## Point defects in crystals that contain sulfur: change in volume per atom and maximum gap near the Fermi level

The table lists change in volume per atom and maximum gap near the Fermi level for 18 point defects in crystals that contain sulfur, all calculated with PBE+D3(BJ) in VASP 6.6.1.

```
crystal	crystal structure	defect	change in volume (%)	max. gap near the Fermi level (eV)
PtSnS4	P2/m	Cl-doped, cell of 24 atoms	0.66	0.533
W3MoSe4S4	Cm	25% Cl	-1.04	0.291
Pd3P2S8	P-3m1	11.1% In	0.93	0.954
PtSn2Se4S2	Cm	Br-doped, cell of 27 atoms	0.69	0.275
SiS2	Ibam	O-doped, cell of 36 atoms	-0.95	2.710
Se2S7	P1	25% As	0.41	0.734
WMo3Se4S4	P3m1	6.25% As	-0.16	0.209
ZrSn2S6	P-3m1	Hf-doped, cell of 36 atoms	-0.06	0.890
Sn2SeS3	P3m1	Ga-doped, cell of 36 atoms	-2.93	0.435
WMoS4	R3m	P-doped, +1% biaxial strain in the (0001) plane, cell of 24 atoms	-2.03	0.217
WS2	P6_3/mmc	6.25% As	-0.07	0.678
MoS2	P6_3/mmc	P-doped, +0.75% biaxial strain in the (0001) plane, cell of 24 atoms	-1.76	0.422
Mo2SeS3	Cm	12.5% Ta	0.58	0.567
ZrPtS4	P3m1	6.25% Cl	-0.09	0.370
HfS2	CdI2 type	5.56% Cl	-0.10	1.026
InS	R3m	As-doped, cell of 28 atoms	0.38	0.390
SnS2	CdI2 type	Hf-doped, cell of 27 atoms	0.08	0.940
WMoSeS3	Pm	Br-doped, cell of 24 atoms	0.08	0.609
```

The largest maximum gap near the Fermi level in the table belongs to O-doped SiS2 (2.710 eV), the smallest maximum gap near the Fermi level to WMo3Se4S4 with 6.25% As (0.209 eV). No clear relation between change in volume per atom and maximum gap near the Fermi level shows up in this table.